We report calculated densities of states near the Fermi level for 8 crystals of three elements. Calculations used r2SCAN+D3(BJ) in VASP. Crystal structures were relaxed beforehand with r2SCAN. Mean atomic masses are derived from the formulae and do not result from the calculations.

| crystal | structure | mean atomic mass (u) | DOS within 0.2 eV of the Fermi level (states/eV per atom) |
|---|---|---|---|
| MgZn2Te3 | P-3m1 | 89.64 | 0.34 |
| SrAuSi3 | I4mm | 73.77 | 0.23 |
| SrAg2Si2 | I4/mmm | 71.91 | 0.29 |
| Li2GaAu | F-43m | 70.14 | 0.28 |
| NaZnSb | P4/nmm | 70.04 | 0.08 |
| LiSnP | P4/nmm | 52.21 | 0.43 |
| NaAlSi | P4/nmm | 26.02 | 0.10 |
| Li6AlCu | P-6m2 | 16.52 | 0.36 |

The density of states near the Fermi level ranges from 0.08 states/eV per atom for NaZnSb to 0.43 states/eV per atom for LiSnP. Mean atomic mass varies independently of density of states near the Fermi level across the listed crystals, as far as the table shows. Crystals that contain lithium (3 in total) show a mean density of states near the Fermi level of 0.36 states/eV per atom, compared with 0.21 states/eV per atom for the others.